The elastic constant C13, Poisson's ratio, band gap and elastic constant C12 shown here for 11 crystals that contain scandium were obtained by calculation, with PBE as the method and the unnamed code as the program.

| crystal | structure | C13 (GPa) | Poisson's ratio | band gap (eV) | C12 (GPa) |
|---|---|---|---|---|---|
| ScAl3O6 | R3 | 105 | 0.267 | 5.135 | 160.62 |
| ScAlIn2O6 | R3 | 103 | 0.312 | 2.562 | 149.38 |
| Sc2Ni3Ru3C2 | P-4m2 | 137 | 0.395 | 0.000 | 139.34 |
| LuScAlBiO6 | R3 | 90 | 0.302 | 2.665 | 133.97 |
| YSc2GaN4 | R3m | 87 | 0.297 | 0.564 | 124.54 |
| YSc3GaN5 | R3m | 87 | 0.270 | 0.377 | 121.12 |
| YSc2AlN4 | R3m | 87 | 0.239 | 0.245 | 120.58 |
| Y2ScAlN4 | P-42m | 118 | 0.368 | 0.899 | 109.97 |
| Sc3In2N5 | R-3m | 89 | 0.253 | 1.218 | 103.76 |
| YSc2InN4 | R3m | 86 | 0.246 | 0.789 | 102.42 |
| LuScPt2Bi2 | R3m | 66 | 0.313 | 0.000 | 68.02 |

If we compare the elastic constant C13 with the elastic constant C12, we find that the two rise together for the most part. One exception is Y2ScAlN4 compared with LuScAlBiO6. Although the elastic constant C13 of Y2ScAlN4 is higher, at 118 GPa against 90 GPa, its elastic constant C12 of 109.97 GPa is lower than the 133.97 GPa of LuScAlBiO6.